### Table of elastic constant C12, elastic constant C11, formation energy and Debye temperature for crystals of two elements

Each row holds one of 8 crystals of two elements. The columns give elastic constant C12, elastic constant C11, formation energy and Debye temperature. The values come from calculations with PBE in GPAW 26.7.0.

```
crystal              C12 (GPa)  C11 (GPa)  formation energy (eV/atom)  elastic Debye temperature (K)
NbMo2 (I4/mmm)          141.93     407.89                      -0.113                            420
CaCd (CsCl type)         25.39      44.76                      -0.361                            221
AlNi (R-3m)             100.13     221.25                      -0.415                            476
HfAl2 (cubic Laves)      51.42     254.21                      -0.443                            449
YHg (CsCl type)          53.40      89.03                      -0.528                            194
YAl2 (cubic Laves)       33.81     173.19                      -0.544                            473
CdO (zinc blende)        88.56     104.34                      -0.992                            224
SiO2 (rutile)           168.86     385.53                      -2.527                           1135
```

Where the elastic constant C11 is higher, the Debye temperature is usually higher too. The tendency fails for NbMo2 and AlNi. The elastic constant C11 is 407.89 GPa for NbMo2 and 221.25 GPa for AlNi. The Debye temperature is 420 K for NbMo2 and 476 K for AlNi, so that of NbMo2 is lower.